For 12 films with (010) faces, electron affinity, band gap and ionisation energy as calculated with LDA using SIESTA. Geometries come from a relaxation with PBEsol.

| crystal | crystal structure | film | electron affinity (eV) | band gap (eV) | ionisation energy (eV) |
|---|---|---|---|---|---|
| MgSiP2(010) | Pna2_1 | 12.1 Å | 3.97 | 1.64 | 5.6 |
| Cd2SnO4(010) | Pbam | 10.0 Å | 5.58 | 0.65 | 6.2 |
| CaF2(010) | Pnma | 3.6 Å | 1.31 | 8.03 | 9.3 |
| Mg5ZnO6(010) | Cmmm | 6.3 Å | 2.05 | 2.63 | 4.7 |
| Li2ScBiS4(010) | C2/m | 7.6 Å | 3.32 | 2.26 | 5.6 |
| Y2Hf2O7(010) | C2/m | 9.4 Å | 2.26 | 3.58 | 5.8 |
| MgZn3O4(010) | Cm | 8.1 Å | 4.32 | 1.87 | 6.2 |
| ZnSiN2(010) | Pna2_1 | 6.2 Å | 3.65 | 2.62 | 6.3 |
| K4NaCl5(010) | Immm | 12.3 Å | 1.26 | 4.98 | 6.2 |
| Pb5SeS4(010) | Immm | 8.9 Å | 3.85 | 0.80 | 4.7 |
| BaSrCuO3(010) | Imm2 | 8.1 Å | 2.66 | 0.60 | 3.3 |
| Cd3HgTe4(010) | Cm | 9.2 Å | 3.92 | 1.52 | 5.4 |

Band gap is largest for CaF2(010) (8.03 eV) and smallest for BaSrCuO3(010) (0.60 eV). On the whole, the larger the electron affinity, the smaller the band gap. For MgZn3O4(010) the electron affinity is larger than for BaSrCuO3(010) (4.32 eV, 2.66 eV), but the band gap is larger (1.87 eV, 0.60 eV).